The following table gives calculated values of maximum atomic spin moment and gap between filled and empty levels for 16 bismuth-doped crystals that contain oxygen. All calculations used r2SCAN and were run in the unnamed plane-wave code.

| crystal | crystal structure | defect | max. spin moment of an atom (μB) | gap between filled and empty levels (eV) |
|---|---|---|---|---|
| SnSiO4 | Cmmm | Bi-doped, cell of 48 atoms | 0.14 | 0.00 |
| CaWO4 | I4_1/a | Bi-doped, cell of 48 atoms | 0.18 | 0.00 |
| Cd2SiGeO6 | R3 | Bi-doped, cell of 40 atoms | 0.14 | 0.00 |
| SrHfO3 | I4/mcm | Bi-doped, cell of 40 atoms | 0.23 | 0.00 |
| Sn2O3 | – | Bi-doped, sheet, cell of 30 atoms | 0.12 | 0.21 |
| TiO2 | I4_1/amd | Bi-doped, cell of 30 atoms | 0.15 | 0.28 |
| BaSc2Se4O12 | P-1 | Bi-doped, cell of 38 atoms | 0.29 | 0.33 |
| HfO2 | P4_2/nmc | Bi-doped, cell of 48 atoms | 0.15 | 0.41 |
| La2MgGeO6 | R-3 | Bi-doped, cell of 70 atoms | 0.19 | 0.60 |
| Sr3GeO5 | P-43m | Bi-doped, cell of 36 atoms | 0.19 | 0.67 |
| Ge2SnO6 | C2 | Bi-doped, cell of 36 atoms | 0.20 | 0.68 |
| MgSiO3 | C2/c | Bi-doped, cell of 40 atoms | 0.27 | 0.73 |
| MgVO3 | Cmcm | Bi-doped, cell of 40 atoms | 0.81 | 0.74 |
| Sc2Ge2O7 | C2/m | Bi-doped, cell of 33 atoms | 0.24 | 0.89 |
| YScSi2O7 | C2 | Bi-doped, cell of 33 atoms | 0.35 | 0.97 |
| Y2Si2O7 | P2_1/m | Bi-doped, cell of 44 atoms | 0.24 | 1.00 |

As a rule, though not without exception, a crystal with a larger gap between filled and empty levels also has a larger maximum atomic spin moment. An exception: Bi-doped HfO2 has a larger gap between filled and empty levels than Bi-doped SrHfO3 (0.41 eV and 0.00 eV), but the maximum atomic spin moment of Bi-doped HfO2, 0.15 μB, is smaller than that of Bi-doped SrHfO3, 0.23 μB. Of the crystals in the table, 3 contain scandium. Their mean gap between filled and empty levels is 0.73 eV, against 0.41 eV for the others.